# Density of states near the Fermi level, distance to the site's neighbours and change in volume per atom of point defects in crystals that contain niobium

Below are 8 point defects in crystals that contain niobium with their density of states near the Fermi level, distance to the site's neighbours and change in volume per atom, calculated with PBEsol using VASP.

```
crystal,crystal structure,defect,DOS within 0.4 eV of the Fermi level (states/eV per atom),mean distance to neighbours (Å),change in volume (%)
Ti3Nb3Al2C4,P-3m1,11.1% Hf,0.321,2.2422,1.151
TaNbN2,P-3m1,16.7% O,0.336,2.2920,0.193
NbZn3,Cu3Au type,"Al-doped, cell of 32 atoms",0.329,2.7540,0.192
TiNbSi2,Immm,"25% As, +0.5% biaxial strain in the (001) plane",0.525,2.7976,0.177
NbPbO3,cubic perovskite,"Ga-doped, cell of 40 atoms",0.352,2.8819,-0.562
TaNbSi2,Pmm2,"Pb-doped, cell of 32 atoms",0.458,2.9269,1.943
TiNbAlC,P-6m2,"Ge-doped, +0.5% biaxial strain in the (0001) plane, cell of 32 atoms",0.350,2.9398,-0.640
Nb2SnC,P6_3/mmc,12.5% Sb,0.488,3.0892,0.126
```

On the whole, the distance to the site's neighbours and the density of states near the Fermi level rise together, though not in every case. Ge-doped TiNbAlC and TiNbSi2 with 25% As run the other way. The distance to the site's neighbours of Ge-doped TiNbAlC, at 2.9398 Å, is larger than the 2.7976 Å of TiNbSi2 with 25% As, yet the density of states near the Fermi level of Ge-doped TiNbAlC is lower, at 0.350 states/eV per atom against 0.525 states/eV per atom. Compare Pb-doped TaNbSi2 and Ge-doped TiNbAlC. Their distance to the site's neighbours is nearly equal, 2.9269 Å and 2.9398 Å, while their density of states near the Fermi level clearly differs, 0.458 states/eV per atom and 0.350 states/eV per atom.